This table gives band gap and mean nearest-neighbour distance for 7 crystals of space group C2 that contain phosphorus. Calculations done in VASP at the PBEsol level. Mean atomic mass here is a formula value, not an output of the runs.

| crystal | mean atomic mass (u) | band gap (eV) | mean nearest-neighbour distance (Å) |
|---|---|---|---|
| B5As2P3 | 29.7 | 1.071 | 1.977 |
| Ga5As2P3 | 59.1 | 1.245 | 2.373 |
| Al5As2P3 | 37.8 | 1.367 | 2.388 |
| Al4GaInAs2P4 | 47.2 | 1.326 | 2.401 |
| Ta2Nb2P3N | 81.8 | 0.000 | 2.409 |
| Hg2GeSnAs2P2 | 100.5 | 0.000 | 2.451 |
| In6BiSbAs2P2 | 102.6 | 0.000 | 2.648 |

- Mean nearest-neighbour distance runs from 1.977 Å for B5As2P3 up to 2.648 Å for In6BiSbAs2P2.
- Crystals with a higher mean atomic mass mostly have a larger mean nearest-neighbour distance too. Not without exceptions.
- One case that does not fit: Ga5As2P3 against Al5As2P3. The mean atomic mass of Ga5As2P3 is higher (59.1 u against 37.8 u). Its mean nearest-neighbour distance is smaller (2.373 Å against 2.388 Å).
- Series with one element swapped down its group: B5As2P3 1.977 Å, Al5As2P3 2.388 Å, Ga5As2P3 2.373 Å. Mean nearest-neighbour distance has no consistent trend.

Measured band gaps are usually larger than those from PBEsol.